Degree of spin polarisation near the Fermi level and volume per atom of crystals of two elements

In this section I turn to 6 crystals of two elements. Their degree of spin polarisation near the Fermi level and volume per atom, as listed below, come from calculations with PW91 that I carried out in SIESTA 5.4.2.

\begin{tabular}{lrr}
\hline
crystal & degree of spin polarisation (\%) & volume per atom (Å³) \\
\hline
Fe2Ni (cubic Laves) & 24.6 & 11.83 \\
LaNi5 (P6/mmm) & 40.2 & 14.30 \\
VN (zinc blende) & 64.1 & 11.10 \\
FeNi (CsCl type) & 79.6 & 11.68 \\
FePd (CsCl type) & 82.9 & 14.22 \\
CoPt (CsCl type) & 87.5 & 13.75 \\
\hline
\end{tabular}

Of the crystals in the table, LaNi5 has the largest volume per atom, 14.30 Å³, and VN the smallest, 11.10 Å³. The degree of spin polarisation near the Fermi level gives little indication of the volume per atom here. The two do not appear to be related in any clear way.